**Table of Poisson's ratio and band gap for crystals that contain selenium**

We consider 18 crystals that contain selenium. For each of them, Poisson's ratio and band gap were calculated with PBE+D3(BJ), using VASP 6.6.1.

```
crystal              Poisson's ratio  band gap (eV)
NbSeS (P6_3mc)                0.3121           0.00
ZnSe (zinc blende)            0.3110           1.30
Sn2TeSeS2 (P3m1)              0.2991           0.00
InSe (NiAs type)              0.2969           0.00
ZrHfSn2Se4S4 (C2/m)           0.2703           0.00
HfSnSe2S2 (P2/m)              0.2661           0.00
Ga4Te2SeS (Pm)                0.2511           0.49
GaInSe2 (R3m)                 0.2491           0.33
HfSe2 (P6_3mc)                0.2455           0.38
HfSn3Se6S2 (P3m1)             0.2434           0.56
TaWSe3S (P3m1)                0.2407           0.00
Sb4Te5Se (R-3m)               0.2345           0.00
TeSe11 (C2)                   0.2295           0.34
TiTaSe4 (P-6m2)               0.2251           0.00
As2Te2Se (R-3m)               0.2243           0.21
HfPtSe3S (P3m1)               0.2206           0.00
Zr3SeS5 (P3m1)                0.2147           0.35
Mo4TeSe7 (Pm)                 0.2003           0.66
```

Now we compare the band gap with the Poisson's ratio. In this table, no clear relation between them can be seen.

A calculation like this cannot settle whether a crystal can be made. Several of the crystals here exist only on paper.